The following values are calculated, not measured: effective electron mass and minimum direct gap for 9 crystals that contain indium, obtained with r2SCAN+SOC in the unnamed plane-wave code. The mean atomic mass is not a result of the calculations. It follows directly from the formula.

| crystal | structure | electron mass (mₑ) | minimum direct gap (eV) | mean atomic mass (u) |
|---|---|---|---|---|
| InBN2 | R3m | 0.19 | 1.16 | 38 |
| InCu2BSe4 | I-4 | 0.11 | 0.91 | 71 |
| Al2InSb2As | Cm | 0.09 | 0.87 | 81 |
| Ga5In3N8 | P3m1 | 0.11 | 0.74 | 50 |
| ScIn2BN4 | P3m1 | 0.21 | 0.95 | 43 |
| K2InBO4 | F-43m | 0.41 | 2.69 | 33 |
| YInF6 | P4/mmm | 0.59 | 5.83 | 40 |
| Sc3In2N5 | Immm | 0.34 | 1.48 | 43 |
| ZrIn2F6 | C2/m | 2.11 | 3.30 | 48 |

Al2InSb2As shows the smallest effective electron mass (0.09 mₑ), and ZrIn2F6 the largest (2.11 mₑ). Crystals with a larger minimum direct gap tend to have a larger effective electron mass as well, although the trend is not strict. This does not hold for InBN2 and ScIn2BN4. Although the minimum direct gap of InBN2 is larger (1.16 eV compared with 0.95 eV), its effective electron mass is smaller (0.19 mₑ compared with 0.21 mₑ).